Using SevenNet 0.13.0 and SevenNet-l3i5, the volume per atom, formation energy and density were calculated for 11 crystals of four elements, as listed in the table below.

```
crystal             volume per atom (Å³)  formation energy (eV/atom)  density (g/cm³)
ScAlIn2O6 (R3)                    11.677                       −2.37              5.7
LaScZnO4 (I4mm)                   12.920                       −2.56              5.8
NaLaHf2O6 (Amm2)                  13.965                       −3.26              7.3
Hf2SnPbO6 (Amm2)                  14.563                       −2.55              8.9
HfNiRuSi2 (Cccm)                  14.712                       −0.76              8.9
Sr4ZrHfO8 (P2/m)                  15.290                       −3.12              5.8
Y4AlGaN6 (Cm)                     15.650                       −1.27              4.7
Sr2NiCuAs2 (P-6m2)                22.229                       −0.80              5.6
MgZn2HgS4 (P3m1)                  22.577                       −0.77              4.4
Zn4TeSeS2 (Pm)                    23.390                       −0.65              4.7
MgZnCdTe3 (P3m1)                  33.451                       −0.60              4.8
```

The highest formation energy belongs to MgZnCdTe3, and the lowest to NaLaHf2O6. Crystals with a higher formation energy mostly have a larger volume per atom as well.

ScAlIn2O6 and Sr4ZrHfO8 go against this: ScAlIn2O6 has a formation energy of −2.37 eV/atom and Sr4ZrHfO8 one of −3.12 eV/atom, but the volume per atom is 11.677 Å³ for ScAlIn2O6 and 15.290 Å³ for Sr4ZrHfO8, so that of ScAlIn2O6 is smaller. HfNiRuSi2 and Y4AlGaN6 are a further exception. HfNiRuSi2 has the higher formation energy (−0.76 eV/atom against −1.27 eV/atom), yet its volume per atom is smaller (14.712 Å³ against 15.650 Å³). On average, the formation energy comes to −2.77 eV/atom for the 5 crystals that contain oxygen and to −0.81 eV/atom for the remaining ones.